**Results for films that contain gold: density of states near the Fermi level and work function**

Using PBE+D3(BJ) in GPAW 26.7.0, we computed the density of states near the Fermi level and work function of 9 films that contain gold. The table summarizes these results. We used structures relaxed previously with PBEsol.

\begin{tabular}{lrrrr}
\hline
crystal & crystal structure & film & DOS within 0.2 eV of the Fermi level (states/eV per atom) & work function (eV) \\
\hline
Sr4AuHgC2(001) & – & 10 Å, Hg at the surface & 1.1 & 2.8 \\
Sr2AuC(001) & – & 10 Å, Au at the surface & 1.0 & 2.9 \\
In2Au(111) & antifluorite & 7.5 Å & 0.4 & 3.9 \\
InAuSn(0001) & R-3m & 7.6 Å & 0.5 & 4.2 \\
Cu3AuSn4(10-10) & P-3m1 & 10.8 Å & 0.5 & 4.2 \\
Cu2AuSn(001) & Cmcm & 8.8 Å & 0.3 & 4.4 \\
InAu3(100) & Pmmn & 4.7 Å & 0.3 & 4.5 \\
AgAu2(010) & Immm & 4.1 Å & 0.3 & 4.9 \\
Cu2Au(001) & – & 11 Å, Au at the surface & 0.3 & 5.0 \\
\hline
\end{tabular}

Cu2Au(001) has the largest work function in the table, at 5.0 eV. Sr4AuHgC2(001) has the smallest, at 2.8 eV. Crystals with a higher density of states near the Fermi level tend to have a smaller work function. The trend is not strict. InAuSn(0001) and In2Au(111) form an exception. InAuSn(0001) leads in density of states near the Fermi level, with 0.5 states/eV per atom against 0.4 states/eV per atom. Its work function is larger nonetheless, with 4.2 eV against 3.9 eV. The 3 crystals that contain copper have a mean work function of 4.5 eV. The remaining crystals average 3.9 eV.